Listed here are 6 crystals of four elements together with their volume per atom, elastic constant C33 and elastic constant C44, as calculated in MACE at the MACE-MPA-0 level.

| crystal | structure | volume per atom (Å³) | C33 (GPa) | C44 (GPa) |
|---|---|---|---|---|
| SrSc2PbO6 | P4/mmm | 14.13 | 236.5 | 29.2 |
| ZnAlGaSe4 | I-4 | 25.15 | 63.1 | 33.8 |
| MnFe2PtGe2 | P3m1 | 13.63 | 80.8 | 20.5 |
| Li4GaIn2Sb | R-3m | 19.30 | 59.7 | 9.9 |
| Sc4ZnCdO8 | R3m | 13.14 | 151.2 | 31.0 |
| Zn2Fe6BN | P4/mmm | 11.06 | 320.6 | 72.0 |

- In terms of volume per atom, ZnAlGaSe4 comes top with 25.15 Å³ and Zn2Fe6BN bottom with 11.06 Å³.
- Where the volume per atom is larger, the elastic constant C33 is usually lower, although the relation is not strict.
- SrSc2PbO6 and MnFe2PtGe2 run against this trend. The volume per atom of SrSc2PbO6 is larger (14.13 Å³ versus 13.63 Å³), while its elastic constant C33 is higher (236.5 GPa versus 80.8 GPa).